## Debye temperature and longitudinal speed of sound for a set of crystals that contain chlorine

This table contains Debye temperature and longitudinal speed of sound of 12 crystals that contain chlorine. The values come from SevenNet-l3i5+D3(BJ) calculations run in SevenNet. Mean atomic mass is given for reference and is fixed by the formula of each crystal.

| crystal | elastic Debye temperature (K) | mean atomic mass (u) | longitudinal speed of sound (km/s) |
|---|---|---|---|
| YBe2N2Cl (P-6m2) | 530 | 28.4 | 7.177 |
| KCdCClO3 (P-6m2) | 291 | 35.3 | 4.496 |
| BaGaBCl2O3 (P6_3/m) | 278 | 42.1 | 4.053 |
| Ba3SrCl4F4 (I4mm) | 239 | 59.8 | 3.931 |
| Na3Ag2Cl5 (C2/m) | 221 | 46.2 | 3.794 |
| LiBiSCl2 (Cmcm) | 223 | 63.8 | 3.341 |
| CsRbCl2 (P4/mmm) | 175 | 72.3 | 2.988 |
| Rb3Cr2Cl9 (P6_3/mmc) | 171 | 48.5 | 2.863 |
| Hg3BiSbS2Cl8 (Cm) | 149 | 85.3 | 2.777 |
| Hg3Sb2S2Cl8 (C2/m) | 154 | 79.5 | 2.767 |
| Rb3Mo2Cl9 (P6_3/mmc) | 153 | 54.8 | 2.730 |
| Rb3W2Cl9 (P6_3/mmc) | 138 | 67.4 | 2.369 |

Of all entries, YBe2N2Cl shows the highest Debye temperature (530 K) and Rb3W2Cl9 the lowest (138 K). The data show a tendency for longitudinal speed of sound to increase with Debye temperature: entries with a higher Debye temperature mostly have a higher longitudinal speed of sound. The tendency does not hold for LiBiSCl2 compared with Na3Ag2Cl5. With Debye temperature values of 223 K and 221 K, their longitudinal speeds of sound are 3.341 km/s and 3.794 km/s, so the longitudinal speed of sound of LiBiSCl2 is lower.